### Table of volume per atom, density of states near the Fermi level, density and formation energy for crystals that contain titanium

For 9 crystals that contain titanium, volume per atom, density of states near the Fermi level, density and formation energy as calculated with PBEsol using VASP. Whether each of these crystals can be made is not shown by such calculations, and some are known only on paper.

| crystal | structure | volume per atom (Å³) | DOS within 0.2 eV of the Fermi level (states/eV per atom) | density (g/cm³) | formation energy (eV/atom) |
|---|---|---|---|---|---|
| Ca2TiCrO6 | P4/mmm | 10.864 | 0.26 | 4.22 | −2.842 |
| Ti2WSi6 | C222 | 13.586 | 0.28 | 6.09 | −0.611 |
| CaTi2PbS6 | P4/mmm | 20.635 | 0.29 | 4.31 | −1.119 |
| TiTa3C4 | Cmmm | 10.725 | 0.31 | 12.36 | −0.773 |
| Ti2SnPbO6 | Pmm2 | 19.295 | 0.39 | 4.45 | −1.752 |
| ZrTiGe | I4/mmm | 17.831 | 0.63 | 6.57 | −0.535 |
| TiMoGe | I4/mmm | 15.720 | 0.66 | 7.62 | −0.468 |
| TiVGe2 | Cmmm | 14.754 | 0.69 | 6.87 | −0.337 |
| TiAl2Pt | Pmc2_1 | 15.075 | 0.75 | 8.18 | −0.610 |

Crystals with a higher density mostly have a higher density of states near the Fermi level. TiTa3C4 and TiVGe2 go against this. TiTa3C4 has the higher density (12.36 g/cm³ against 6.87 g/cm³) but a lower density of states near the Fermi level (0.31 states/eV per atom against 0.69 states/eV per atom).